The table below lists the surface energy, electron affinity, band gap and ionisation energy of 14 films with (010) faces, which I calculated with PBEsol in Quantum ESPRESSO.

\begin{tabular}{lrrrrrr}
\hline
crystal & crystal structure & film & surface energy (J/m²) & electron affinity (eV) & band gap (eV) & ionisation energy (eV) \\
\hline
Ga2In2As3P(010) & Cm & 6.2 Å & 0.62 & 4.75 & 0.32 & 5.1 \\
Sn2Pb3Te3Se2(010) & Imm2 & 9.4 Å & 0.25 & 3.87 & 0.36 & 4.2 \\
Ga3InP4(010) & Cm & 5.9 Å & 0.85 & 4.96 & 0.39 & 5.3 \\
AlGaInSb3(010) & Imm2 & 8.9 Å & 0.52 & 4.07 & 0.57 & 4.6 \\
ScAlN2(010) & C2/m & 6.0 Å & 2.71 & 2.66 & 1.24 & 3.9 \\
GaCuSeS(010) & Cc & 7.7 Å & 0.46 & 3.98 & 1.28 & 5.3 \\
Mg2ZnHgSe4(010) & Cm & 6.3 Å & 0.37 & 3.91 & 1.96 & 5.9 \\
Li3Al2GaO6(010) & C2/m & 4.3 Å & 2.24 & 3.03 & 2.43 & 5.5 \\
ZrSiN2F2(010) & Fdd2 & 7.4 Å & 0.98 & 3.24 & 2.72 & 6.0 \\
LaYO3(010) & P2\_1/m & 3.8 Å & 1.01 & 1.45 & 3.23 & 4.7 \\
LaTaO4(010) & Cmc2\_1 & 7.3 Å & 0.73 & 3.20 & 3.25 & 6.5 \\
YTaO4(010) & P2\_1/c & 7.4 Å & 1.13 & 3.93 & 3.53 & 7.5 \\
Na2SO4(010) & Fddd & 9.8 Å & 0.41 & 2.12 & 4.47 & 6.6 \\
K4NaCl5(010) & Immm & 6.2 Å & 0.12 & 1.30 & 4.92 & 6.2 \\
\hline
\end{tabular}

- I get the largest band gap for K4NaCl5(010), at 4.92 eV, and the smallest band gap for Ga2In2As3P(010), at 0.32 eV.
- On the whole, the band gap is larger where the ionisation energy is higher.
- Ga2In2As3P(010) and ScAlN2(010) go against this. Ga2In2As3P(010) has the higher ionisation energy of the two, 5.1 eV compared with 3.9 eV, but its band gap, 0.32 eV, is smaller than the 1.24 eV of ScAlN2(010).
- Likewise, Mg2ZnHgSe4(010) does not follow the trend when set against LaYO3(010): with 5.9 eV its ionisation energy is higher than the 4.7 eV of LaYO3(010), and still its band gap is smaller (1.96 eV vs. 3.23 eV).
- Taking only the 3 crystals that contain indium, I get a mean band gap of 0.43 eV, against 2.67 eV for all other entries.